## Table of elastic constant C12, elastic constant C44, lattice parameter a and formation energy, crystals of space group R3m that contain iodine

The table lists 8 crystals of space group R3m that contain iodine with their elastic constant C12, elastic constant C44, lattice parameter a and formation energy, calculated with MACE-MPA-0 in MACE.

```
crystal    C12 (GPa)  C44 (GPa)   a (Å)  formation energy (eV/atom)
RbLuAsI         21.1       3.19  4.3447                     -1.1534
CuAgIBr         24.9       6.69  4.3332                     -0.3885
LiGaAsI         22.3      10.60  4.1742                     -0.6728
KTiPI           18.1      13.66  3.9476                     -0.8169
BaZrPI          16.6      20.67  4.1777                     -1.0535
CaZrPI          16.4      23.02  3.9760                     -1.1032
Ni3Sn2IN        37.3      25.79  5.7669                      0.0368
Zr2Fe2AsI      107.6      63.66  4.1951                     -0.2454
```

As a rule, the formation energy rises with the elastic constant C12 in this table. RbLuAsI and BaZrPI run against this. RbLuAsI has the higher elastic constant C12 (21.1 GPa against 16.6 GPa), but its formation energy, -1.1534 eV/atom, is lower than the -1.0535 eV/atom of BaZrPI.